Using GPAW with GLLB-SC, we computed the effective hole mass and effective electron mass of 9 crystals of space group P-6m2 that contain selenium. The table gives the values. Before these calculations, all structures had already been relaxed with PBE+D3(BJ). Unlike the other columns, the mean atomic mass followed directly from the formula.

```
crystal,hole mass (mₑ),electron mass (mₑ),mean atomic mass (u)
Ga2SeS,0.4,0.19,63
Ga2TeSe,0.1,0.09,87
W2TeSe3,0.6,0.43,122
WTeSe,0.6,0.45,130
In2SeS,0.3,0.14,85
WMoSe4,0.9,0.50,99
MoTeSe,0.7,0.68,101
WSeS,0.7,0.43,98
GaSe,0.3,0.13,74
```

The largest effective electron mass in the table was found for MoTeSe, at 0.68 mₑ. The smallest effective electron mass was that of Ga2TeSe, at 0.09 mₑ. In most cases, the crystals with the larger effective hole mass also showed the larger effective electron mass. Comparing WSeS with WTeSe gave an exception. WSeS had a larger effective hole mass, 0.7 mₑ against 0.6 mₑ, and still an effective electron mass that was smaller, 0.43 mₑ against 0.45 mₑ. The mean effective electron mass was 0.14 mₑ among the 3 crystals that contain gallium and 0.44 mₑ among the rest.